Calculated values: mean nearest-neighbour distance and surface energy of films with (110) faces

For 15 films with (110) faces, the mean nearest-neighbour distance and surface energy given below were calculated with EAM using LAMMPS.

\begin{tabular}{lrrrr}
\hline
crystal & crystal structure & film & mean nearest-neighbour distance (Å) & surface energy (J/m²) \\
\hline
AuW(110) & CsCl type & 13.6 Å & 2.7853 & 1.09 \\
TiAl(110) & P4/mmm & 8.0 Å & 2.8042 & 1.18 \\
ZrAg(110) & P4/nmm & 4.9 Å & 2.8669 & 1.33 \\
AlCu(110) & P4/mmm & 9.8 Å & 2.5768 & 1.43 \\
Cu(110) & fcc & 13.9 Å & 2.5244 & 1.48 \\
Fe2CoNi(110) & Pmmm & 4.0 Å & 2.4113 & 1.65 \\
Fe(110) & bcc & 11.9 Å & 2.4709 & 1.65 \\
FeNi(110) & P4mm & 7.1 Å & 2.4868 & 1.69 \\
FeCo(110) & CsCl type & 15.8 Å & 2.4406 & 1.75 \\
AlNi(110) & CsCl type & 12.2 Å & 2.4425 & 1.89 \\
Nb(110) & bcc & 14.0 Å & 2.8009 & 2.04 \\
Ta2W(110) & P4/mmm & 6.9 Å & 2.7711 & 2.12 \\
TaW(110) & CsCl type & 11.5 Å & 2.7676 & 2.21 \\
TaWMo(110) & I4mm & 9.0 Å & 2.7251 & 2.23 \\
WMo(110) & CsCl type & 4.5 Å & 2.6811 & 2.37 \\
\hline
\end{tabular}

- Knowing the mean nearest-neighbour distance of one of these crystals gives little indication of its surface energy.
- The mean surface energy is 2.19 J/m² for the 3 crystals that contain tantalum and 1.63 J/m² for all other crystals in the table.
- The surface energy is highest for WMo(110), with 2.37 J/m², and lowest for AuW(110), with 1.09 J/m².